### Crystals that contain aluminium, calculated Poisson's ratio, minimum optical phonon frequency and Debye temperature

This table holds calculated values of the Poisson's ratio, minimum optical phonon frequency and Debye temperature for 8 crystals that contain aluminium. All calculations used PBEsol and were run in the unnamed code.

| crystal | structure | Poisson's ratio | min. optical phonon at Γ (cm⁻¹) | elastic Debye temperature (K) |
|---|---|---|---|---|
| LiAl2AgSe4 | I-4 | 0.337 | 44.2 | 238.2 |
| Na2AlGaS4 | I-4 | 0.356 | 90.7 | 253.4 |
| Ba2AlOsS6 | Fm-3m | 0.318 | -109.2 | 306.9 |
| TiAlPt2 | P4/mmm | 0.332 | 79.2 | 336.5 |
| AlW7 | Cmmm | 0.298 | -59.3 | 368.0 |
| TiAl4Mo | Amm2 | 0.308 | 176.8 | 479.1 |
| Al3NiCuRu | P4mm | 0.284 | 125.8 | 507.8 |
| Al4GaN5 | R-3m | 0.183 | 135.1 | 1050.5 |

As a rule, the Poisson's ratio tends to be lower where the Debye temperature is higher. Against the tendency, the Poisson's ratio of Na2AlGaS4 is higher than that of LiAl2AgSe4 (0.356 against 0.337), even though Na2AlGaS4 has the higher Debye temperature (253.4 K against 238.2 K).

When checking the phonon table, keep in mind that imaginary frequencies are printed with a minus sign. Finding one shows that the structure is not stable in this form. Whether all of these crystals can be made is not something these calculations answer. Some of them exist only on paper.